### The ionisation energy and band gap of films with (11-20) faces

Listed below are 9 films with (11-20) faces with their ionisation energy and band gap, each worked out in VASP with PBE+D3(BJ). The crystal structures had been relaxed beforehand with PBE.

<table>
<tr><th>crystal</th><th>crystal structure</th><th>film</th><th>ionisation energy (eV)</th><th>band gap (eV)</th></tr>
<tr><td>Cs2GaAgCl6(11-20)</td><td>P-3m1</td><td>14.8 Å</td><td>5.633</td><td>2.289</td></tr>
<tr><td>Cs2O(11-20)</td><td>R-3m</td><td>10.7 Å</td><td>2.114</td><td>0.549</td></tr>
<tr><td>AlBAs2(11-20)</td><td>R3m</td><td>9.3 Å</td><td>4.917</td><td>0.429</td></tr>
<tr><td>AlGaPN(11-20)</td><td>R3m</td><td>8.7 Å</td><td>4.637</td><td>0.269</td></tr>
<tr><td>InN(11-20)</td><td>wurtzite</td><td>7.2 Å</td><td>5.331</td><td>0.517</td></tr>
<tr><td>ZnHg2SeS2(11-20)</td><td>P3m1</td><td>10.4 Å</td><td>5.559</td><td>0.784</td></tr>
<tr><td>GaInAs2(11-20)</td><td>R3m</td><td>8.4 Å</td><td>4.944</td><td>0.924</td></tr>
<tr><td>AlIn2SbAs2(11-20)</td><td>P3m1</td><td>4.4 Å</td><td>5.174</td><td>1.517</td></tr>
<tr><td>RbKH2(11-20)</td><td>R-3m</td><td>8.3 Å</td><td>3.330</td><td>2.376</td></tr>
</table>

Of all the crystals in the table, Cs2GaAgCl6(11-20) has the highest ionisation energy at 5.633 eV, while Cs2O(11-20) has the lowest ionisation energy at 2.114 eV. Sorting by ionisation energy leaves the band gap scattered without a clear pattern.